The table below lists the net spin moments per atom of 9 crystals that contain tin, calculated with HSE06 in the unnamed plane-wave code. Prior to these calculations, all structures were relaxed with PBEsol. Unlike the other columns, the mean atomic mass is not a result of the calculations but is obtained from the formula of each crystal.

```
crystal,net moment per atom (μB),mean atomic mass (u)
CaCoNiSn2 (I-4m2),0.33,79.02
Sr3ZrRuSnO9 (P3m1),0.13,47.86
HfVSn2S8 (C2/m),0.08,60.28
MnCoSn2 (Imm2),1.21,87.82
MnCo2Sn (Heusler),1.46,72.88
MnSn (P6/mmm),1.54,86.82
FeRu5Sn6 (C2/m),0.52,106.12
Ru2SnPb3O9 (P4/mmm),0.27,72.43
TiVSn2S8 (C2/m),0.08,49.39
```

On the whole, a higher mean atomic mass is accompanied by a larger net spin moment per atom. An exception is FeRu5Sn6. Its mean atomic mass (106.12 u) is higher than that of MnCo2Sn (72.88 u), yet its net spin moment per atom, 0.52 μB, is smaller than the 1.46 μB of MnCo2Sn. For MnCo2Sn the mean atomic mass is 72.88 u, for Ru2SnPb3O9 it is 72.43 u, practically the same. Their net spin moment per atom, however, is 1.46 μB and 0.27 μB respectively. The 3 crystals that contain manganese have a mean net spin moment per atom of 1.40 μB, compared with 0.24 μB for the remaining ones.